Mean nearest-neighbour distance, minimum direct gap and density of crystals that contain indium

I calculated the mean nearest-neighbour distance, minimum direct gap and density of 11 crystals that contain indium with LDA, using SIESTA 5.4.2, and the table lists the results. Of the quantities listed, only the mean atomic mass is not a calculated value, because it is given by the formula.

\begin{tabular}{lrrrrr}
\hline
crystal & structure & mean nearest-neighbour distance (Å) & mean atomic mass (u) & minimum direct gap (eV) & density (g/cm³) \\
\hline
InBiSe3 & R3m & 2.79 & 112 & 0.8 & 7.1 \\
GaIn3Te2Se2 & Cm & 2.63 & 103 & 0.2 & 5.7 \\
GaInHgSe4 & Aem2 & 2.50 & 100 & 0.3 & 6.4 \\
Ga3In3Se4S2 & Cm & 2.47 & 78 & 0.5 & 5.2 \\
NaInSe2 & R-3m & 2.80 & 74 & 1.2 & 5.3 \\
GaIn6P7 & R3 & 2.47 & 70 & 0.8 & 4.8 \\
Ga2In2AsP3 & Pmm2 & 2.42 & 67 & 0.7 & 4.8 \\
Ga2InN3 & I-4m2 & 1.98 & 49 & 0.9 & 6.6 \\
Sc2InN3 & Immm & 2.21 & 41 & 1.5 & 6.0 \\
YAl2InN4 & P2/m & 2.13 & 39 & 1.6 & 6.1 \\
ScAlInN3 & P3m1 & 2.16 & 38 & 2.2 & 6.0 \\
\hline
\end{tabular}

I see a general tendency for the mean atomic mass to be higher in crystals whose mean nearest-neighbour distance is larger. The mean atomic mass of NaInSe2 is lower than that of GaIn3Te2Se2 (74 u against 103 u), even though NaInSe2 has the larger mean nearest-neighbour distance (2.80 Å against 2.63 Å). With mean nearest-neighbour distances of 2.50 Å and 2.47 Å, GaInHgSe4 and GaIn6P7 are almost alike in this respect. Their mean atomic masses, 100 u and 70 u, are not.

Calculations of this kind do not show whether all of these crystals can be made, and some of them exist only on paper.